# Point defects in crystals that contain tin: outward shift of the neighbours, maximum shift of a host atom and defect formation energy

The following table holds calculated outward shift of the neighbours, maximum shift of a host atom and defect formation energy for 14 point defects in crystals that contain tin. SevenNet was used with SevenNet-0 for all of them.

| crystal | crystal structure | defect | mean outward shift of neighbours (Å) | max. shift of a host atom (Å) | defect formation energy (eV) |
|---|---|---|---|---|---|
| CdSnF6 | R-3 | Cd vacancy, cell of 31 atoms | 0.146 | 0.2 | 8.124 |
| Ge9Sn | R3m | Sn-on-Ge antisite (site 3 of 9), cell of 30 atoms | 0.122 | 0.1 | 0.185 |
| Ag12Sn3Sb | Pmm2 | Sn-on-Ag antisite (site 5 of 8), cell of 32 atoms | 0.074 | 0.2 | 0.341 |
| Mg3Sn | Cu3Au type | Sn-on-Mg antisite, cell of 32 atoms | 0.032 | 0.1 | 0.009 |
| SnPb4Se5 | R-3m | Sn-on-Pb antisite (site 1 of 2), cell of 30 atoms | -0.035 | 0.1 | 0.281 |
| SnBiSbTe4 | – | Sn vacancy, sheet, cell of 27 atoms | -0.048 | 0.3 | 0.665 |
| Pt2Sn3 | P6_3/mmc | Pt vacancy, cell of 29 atoms | -0.049 | 0.1 | 0.016 |
| SiGeSn2O8 | C2/m | O vacancy (next to 1 Ge and 2 Sn), cell of 35 atoms | -0.051 | 0.3 | 3.932 |
| Zn3Al2SnO8 | Cm | O vacancy (site 8 of 8), cell of 27 atoms | -0.114 | 0.3 | 4.569 |
| Si2GeSn3 | P3m1 | Ge vacancy, cell of 23 atoms | -0.359 | 0.4 | 0.873 |
| Si2Ge13Sn | P3m1 | Ge vacancy (site 8 of 13), cell of 63 atoms | -0.403 | 0.4 | 0.562 |
| Si5Sn | I-4m2 | Sn vacancy, cell of 29 atoms | -0.410 | 0.5 | 2.027 |
| Si10SnC | Cm | Si vacancy (site 7 of 10), cell of 23 atoms | -0.541 | 1.8 | 1.503 |
| SiGe5Sn2 | P3m1 | Ge vacancy (site 1 of 5), −2.4% biaxial strain in the (0001) plane, cell of 31 atoms | -0.610 | 2.1 | 0.259 |

The largest outward shift of the neighbours in the table belongs to the Cd vacancy in CdSnF6, at 0.146 Å. The smallest belongs to the Ge vacancy in SiGe5Sn2, at -0.610 Å. As a rule, a larger outward shift of the neighbours goes with a smaller maximum shift of a host atom in this table. An exception is the Cd vacancy in CdSnF6. Its outward shift of the neighbours of 0.146 Å is larger than the 0.032 Å of the Sn-on-Mg antisite in Mg3Sn. Its maximum shift of a host atom of 0.2 Å is larger than the 0.1 Å of the Sn-on-Mg antisite in Mg3Sn. Each defect is neutral. Its energy assumes that atoms are exchanged with the pure elements.